## Computed mean nearest-neighbour distance and energy above the bulk for a set of sheets that contain tin

The following table reports calculated mean nearest-neighbour distance and energy above the bulk for 11 sheets that contain tin, obtained with PET-OMat-S+D3(BJ) in UPET 0.3.1.

```
crystal             form  mean nearest-neighbour distance (Å)  energy above the bulk (J/m²)
GeSnBi4Te8  single layer                                3.008                         0.494
ZrSn3Se8        2 layers                                2.708                         0.390
Hf2SnSe3S3  single layer                                2.594                         0.372
GeSn3Se8    single layer                                2.652                         0.368
SnSe2       single layer                                2.728                         0.365
GeSn2Se5S   single layer                                2.600                         0.352
TiSn3SeS7   single layer                                2.511                         0.347
Sn2SeS3     single layer                                2.604                         0.326
CdSnS2      single layer                                2.555                         0.321
SiSnSe2S2   single layer                                2.437                         0.317
SnS2        single layer                                2.581                         0.313
```

Among the crystals considered, GeSnBi4Te8 has the largest mean nearest-neighbour distance (3.008 Å), whereas SiSnSe2S2 has the smallest mean nearest-neighbour distance (2.437 Å). For the majority of entries, a crystal whose energy above the bulk is higher than that of another also has a larger mean nearest-neighbour distance. This trend is not without exceptions. Hf2SnSe3S3 has a higher energy above the bulk than SnSe2 (0.372 J/m² against 0.365 J/m²), yet its mean nearest-neighbour distance is smaller (2.594 Å against 2.728 Å). The same kind of exception also holds for TiSn3SeS7 and SnS2, where the energy above the bulk of TiSn3SeS7 (0.347 J/m²) is higher than that of SnS2 (0.313 J/m²), although the mean nearest-neighbour distance of TiSn3SeS7 (2.511 Å) is smaller than the 2.581 Å of SnS2.